For 12 crystals of two elements we compute the volume per atom and density with PBE, using the unnamed code, and collect the results in the table below. The calculations do not produce the mean atomic mass. We obtain it from the formula.

```
crystal    structure  volume per atom (Å³)  mean atomic mass (u)  density (g/cm³)
Mg5Se2          R-3m                  23.9                    40             2.77
SiC             Cmcm                  10.1                    20             3.28
SbS3      Cu3Au type                  18.9                    54             4.78
Si2Bi       P6_3/mmc                  28.5                    88             5.15
HgH             Fmmm                  29.8                   101             5.61
MoTe2         P4/mmm                  29.1                   117             6.67
Sc2Ta          P-3m1                  21.4                    90             7.00
Mo2Ge         P4/mmm                  20.9                    88             7.01
SiBi       rock salt                  25.4                   119             7.74
IrBi3     Cu3Au type                  25.7                   205            13.23
W2Ge     cubic Laves                  17.7                   147            13.81
Os2O        P6_3/mmc                  12.1                   132            18.14
```

We find no clear connection between the mean atomic mass and the volume per atom of these crystals. For the 3 crystals that contain bismuth, the volume per atom averages 26.5 Å³. The remaining crystals average 20.4 Å³.

PBE tends to overestimate volumes a little, so the densities it gives are slightly lower than measured.